Computed mean nearest-neighbour distance, effective electron mass and band gap for a set of crystals that contain tin

Listed below are 9 crystals that contain tin together with their mean nearest-neighbour distance, effective electron mass and band gap, as calculated with PBEsol in VASP.

```
crystal          structure  mean nearest-neighbour distance (Å)  electron mass (mₑ)  band gap (eV)
SnPbOF2               Pmmn                               2.2812                 0.5            2.0
Na2ZnSnO4           C222_1                               2.0317                 0.3            1.7
SrZr2SnO6             Pmm2                               2.1256                 0.8            2.8
Sc2SnPbO6              R32                               2.0404                 1.6            1.0
ZrSnN2                Ima2                               2.0925                 0.4            1.4
VCoSn         half-Heusler                               2.4814                 0.4            0.6
Sr2HfSnO6            Fm-3m                               2.2075                 0.3            4.0
Ca2SnO4             I4/mmm                               2.0611                 0.4            2.9
Zn4SiGe2SnN8            P1                               1.8779                 0.2            1.7
```

The band gap does not follow the effective electron mass in any recognisable way across this set. If we separate out the 6 crystals that contain oxygen, their mean band gap comes to 2.4 eV, while the rest average 1.2 eV. In this set, no crystal exceeds Sr2HfSnO6 in band gap (4.0 eV), and none falls below VCoSn (0.6 eV). Whether every crystal listed here can be made is not something these calculations can answer, and some are known only on paper.